Aluminium vacancies in crystals that contain arsenic: calculated outward shift of the neighbours and maximum shift of a host atom

The outward shift of the neighbours and maximum shift of a host atom given below for 13 aluminium vacancies in crystals that contain arsenic were obtained from GFN1-xTB calculations performed with tblite 0.8.0.

| crystal | crystal structure | defect | mean outward shift of neighbours (Å) | max. shift of a host atom (Å) |
|---|---|---|---|---|
| AlGa2As2P | P3m1 | Al vacancy, cell of 23 atoms | -0.058 | 0.066 |
| AlGa4As5 | I-4 | Al vacancy, cell of 39 atoms | -0.102 | 0.103 |
| Al2AsP | P3m1 | Al vacancy (next to 3 As and 1 P), cell of 31 atoms | -0.094 | 0.108 |
| Ga3AlAs4 | Pm | Al vacancy (site 2 of 2), cell of 31 atoms | -0.078 | 0.112 |
| AlGa2As3 | P3m1 | Al vacancy (site 1 of 2), cell of 35 atoms | -0.101 | 0.165 |
| GaAlAs2 | R3m | Al vacancy (site 1 of 2), cell of 31 atoms | -0.120 | 0.172 |
| Al2GaAs3 | Imm2 | Al vacancy, cell of 29 atoms | -0.163 | 0.172 |
| Al6SbAs4P | C222 | Al vacancy (next to 4 As), cell of 23 atoms | -0.169 | 0.238 |
| Al3GaAsP3 | Cm | Al vacancy (next to 2 As and 2 P), −1% biaxial strain in the (001) plane, cell of 31 atoms | -0.162 | 0.270 |
| Al5GaAs6 | Pmm2 | Al vacancy (site 1 of 3), cell of 23 atoms | -0.236 | 0.294 |
| Al2GaBAs4 | Cm | Al vacancy (site 1 of 2), cell of 31 atoms | -0.224 | 0.531 |
| Al6GaAs6P | Cm | Al vacancy (site 2 of 6), cell of 27 atoms | -0.291 | 0.554 |
| Al5SbAs3P | Cm | Al vacancy (next to 1 As, 2 P and 1 Sb), cell of 29 atoms | -0.331 | 0.964 |

The Al vacancy in AlGa2As2P shows the largest outward shift of the neighbours of all entries, -0.058 Å. At the other end of the range lies the Al vacancy in Al5SbAs3P, with -0.331 Å. As a rule, though not in every case, the maximum shift of a host atom is smaller for crystals whose outward shift of the neighbours is larger. The Al vacancy in Ga3AlAs4 and the Al vacancy in AlGa4As5 provide a counterexample. The outward shift of the neighbours of the Al vacancy in Ga3AlAs4 is larger (-0.078 Å against -0.102 Å), but the maximum shift of a host atom of the Al vacancy in Ga3AlAs4 is larger (0.112 Å against 0.103 Å).